**Lattice parameter a, minimum optical phonon frequency and maximum zone-centre phonon frequency without LO shift of crystals of the Cu3Au type**

I ran MACE-MPA-0 calculations in MACE for 12 crystals of the Cu3Au type, and the table collects their lattice parameter a, minimum optical phonon frequency and maximum zone-centre phonon frequency without LO shift.

| crystal | a (Å) | min. optical phonon at Γ (cm⁻¹) | max. phonon at Γ, no LO shift (cm⁻¹) |
|---|---|---|---|
| Ni3Cu | 3.5504 | 176.4 | 262 |
| Cu3Si | 3.6370 | 131.1 | 259 |
| Cu3Au | 3.7889 | 109.8 | 202 |
| CrIr3 | 3.8266 | 115.7 | 183 |
| Al3Rh | 3.8587 | 129.2 | 339 |
| NiMo3 | 3.8653 | 119.5 | 203 |
| TaRh3 | 3.9031 | 114.1 | 203 |
| NbW3 | 4.1094 | 52.1 | 181 |
| LaPd3 | 4.2508 | 78.4 | 128 |
| LaGa3 | 4.4696 | 18.8 | 160 |
| InSn3 | 4.7891 | 25.9 | 97 |
| LaBi3 | 5.0150 | 64.0 | 86 |

Where the lattice parameter a is larger, the minimum optical phonon frequency is usually lower. NiMo3 does not fit the trend. Compared with Cu3Au, its lattice parameter a is larger (3.8653 Å against 3.7889 Å), while its minimum optical phonon frequency is higher (119.5 cm⁻¹ against 109.8 cm⁻¹). I also found LaBi3 and LaGa3 going against it. With 5.0150 Å against 4.4696 Å, LaBi3 has a larger lattice parameter a than LaGa3, while its minimum optical phonon frequency of 64.0 cm⁻¹ is higher than that of LaGa3, which is 18.8 cm⁻¹. Lattice parameter a ranges from 3.5504 Å for Ni3Cu up to 5.0150 Å for LaBi3.